For 18 crystals of three elements, the volume per atom and elastic constant C11 were calculated with MACE-MPA-0 in MACE 0.3.16. The values are collected in the following table. The column with the mean atomic mass is derived from the formula and not from any calculation.

```
crystal           volume per atom (Å³)  C11 (GPa)  mean atomic mass (u)
TaCoRe (P3m1)                     14.9      355.2                142.03
ZrGeC2 (R3m)                      14.4        5.7                 46.97
VMoC2 (P4/mmm)                     9.8      566.7                 42.73
VSi4C5 (R3m)                      10.8      369.1                 22.33
K5Sr2P3 (Fmmm)                    33.0       39.8                 46.37
FeCoPt2 (I-4m2)                   13.8      278.2                126.23
Y2AgO4 (I4/mmm)                   13.7      320.2                 49.95
LiZnGe (P6_3mc)                   16.7      102.6                 48.32
HfCrN2 (P-3m1)                    10.7      260.5                 64.62
HfSnS4 (P-4m2)                    22.1       59.3                 70.91
Al2TeO2 (I4/mmm)                  14.6      148.2                 42.71
Ga5As2P3 (R3m)                    21.9      134.9                 59.14
Lu2Ti2O7 (Fd-3m)                  11.5      358.4                 50.70
AlNi6Sn2 (P-62m)                  13.5      224.9                 68.51
Mg3PbS4 (R3m)                     26.0       56.0                 51.04
MgCdS2 (I-42d)                    24.6       63.6                 50.21
ScInN2 (P4/nmm)                   12.3      325.5                 46.95
Ga2TeS (R-3m)                     22.5       89.4                 74.78
```

The elastic constant C11 and the volume per atom tend to move in opposite directions: where the elastic constant C11 is higher, the volume per atom is mostly smaller. TaCoRe and AlNi6Sn2 run against this tendency. TaCoRe has the higher elastic constant C11 of the two (355.2 GPa and 224.9 GPa), while its volume per atom is larger (14.9 Å³ and 13.5 Å³).

The 4 crystals that contain sulfur have a mean elastic constant C11 of 67.1 GPa, while the others average 249.3 GPa. With 566.7 GPa, the elastic constant C11 of VMoC2 is the highest in the table. That of ZrGeC2, 5.7 GPa, is the lowest.